What follows is a table of 6 films with (110) faces that contain sulfur with their band gap, surface energy and work function. None of the values is measured. All were calculated at the r2SCAN level using the unnamed code.

```
crystal       crystal structure    film  band gap (eV)  surface energy (J/m²)  work function (eV)
CeS(110)              rock salt  10.1 Å          0.000                    1.3                 2.3
ThS(110)              rock salt  10.0 Å          0.000                    1.3                 3.0
Sc6As2S(110)               C2/m  14.1 Å          0.000                    1.5                 3.4
CoMo2S4(110)               C2/m   9.2 Å          0.000                    1.0                 4.9
MgHgS2(110)              P4/mmm   8.1 Å          0.000                    0.3                 5.0
PtS2(110)                  Pa-3  10.3 Å          0.000                    0.3                 5.7
```

On the whole, crystals with a larger work function have a lower surface energy, though there are exceptions. The tendency does not always hold. For Sc6As2S(110) the work function is 3.4 eV, for CeS(110) it is 2.3 eV. The surface energy of Sc6As2S(110) is 1.5 J/m², which is higher than the 1.3 J/m² of CeS(110).